## Calculated maximum atomic spin moment and gap between filled and empty levels of point defects in crystals that contain nitrogen

The table holds calculated maximum atomic spin moment and gap between filled and empty levels of 9 point defects in crystals that contain nitrogen. Method: optB86b-vdW. Program: VASP 6.6.1. Before these calculations, the structures had been relaxed with PBEsol.

```
crystal	crystal structure	defect	max. spin moment of an atom (μB)	gap between filled and empty levels (eV)
SiGe5N8	I-4	Ge vacancy (site 1 of 2), cell of 27 atoms	0.48	0.000
Si3N4	P6_3/m	N vacancy (site 2 of 2), cell of 27 atoms	0.10	0.000
Si3Ge3N8	R3	N vacancy (next to 1 Ge and 2 Si), cell of 27 atoms	0.19	0.248
Si5GeN8	R-3m	Si vacancy (4-fold site), cell of 27 atoms	0.00	0.000
GaInN2	P-4m2	In vacancy, cell of 31 atoms	0.42	0.072
AlGa2N3	Imm2	Al vacancy, cell of 29 atoms	0.42	0.426
Al3B5N8	Cm	S-doped, cell of 32 atoms	0.21	0.158
Al5BN6	R3	B interstitial, cell of 49 atoms	0.25	0.891
BN	–	Ge-doped, sheet, cell of 32 atoms	0.34	0.510
```

The mean gap between filled and empty levels is 0.520 eV for the 3 crystals that contain boron. It is 0.124 eV for the rest. No clear link between the maximum atomic spin moment and the gap between filled and empty levels appears here.